## Calculated shear modulus and mean nearest-neighbour distance of crystals of space group Imm2

The table below lists shear modulus and mean nearest-neighbour distance for 15 crystals of space group Imm2. All values were calculated at the PET-MAD-S 1.6 level with UPET.

\begin{tabular}{lrr}
\hline
crystal & shear modulus (GPa) & mean nearest-neighbour distance (Å) \\
\hline
Zn3CdHgSe5 & 22.6 & 2.504 \\
AlB2PN2 & 57.1 & 1.598 \\
Ge3Sn3N8 & 120.6 & 1.994 \\
TaNbTeC & 89.4 & 2.437 \\
Al2Ga3Sb3N2 & 36.3 & 2.164 \\
Hf2SeS & 81.3 & 2.643 \\
Si5Ge3Sn2 & 39.8 & 2.445 \\
Si4GePb & 39.6 & 2.443 \\
Ga2In3As5 & 30.8 & 2.517 \\
TaNbC2 & 89.7 & 2.274 \\
Si3GeSn2 & 36.3 & 2.501 \\
Ba4LiAuPt2As4 & 30.1 & 2.840 \\
Ta2NbN3 & 216.2 & 2.212 \\
Al3GaInSb5 & 25.0 & 2.690 \\
Ga2InSb2As & 28.5 & 2.610 \\
\hline
\end{tabular}

Of the crystals listed, Ta2NbN3 has the highest shear modulus, at 216.2 GPa, and Zn3CdHgSe5 the lowest, at 22.6 GPa. The mean nearest-neighbour distance and the shear modulus broadly move in opposite directions: a larger mean nearest-neighbour distance usually comes with a lower shear modulus. A counterexample is Hf2SeS against Al2Ga3Sb3N2: its mean nearest-neighbour distance is larger (2.643 Å against 2.164 Å), but its shear modulus of 81.3 GPa is higher than the 36.3 GPa of Al2Ga3Sb3N2. One more exception is given by TaNbC2 and AlB2PN2. Although the mean nearest-neighbour distance of TaNbC2 is larger (2.274 Å compared with 1.598 Å), the shear modulus of TaNbC2 is higher (89.7 GPa compared with 57.1 GPa). The 3 crystals that contain niobium have a mean shear modulus of 131.8 GPa. For the others the mean is 45.7 GPa.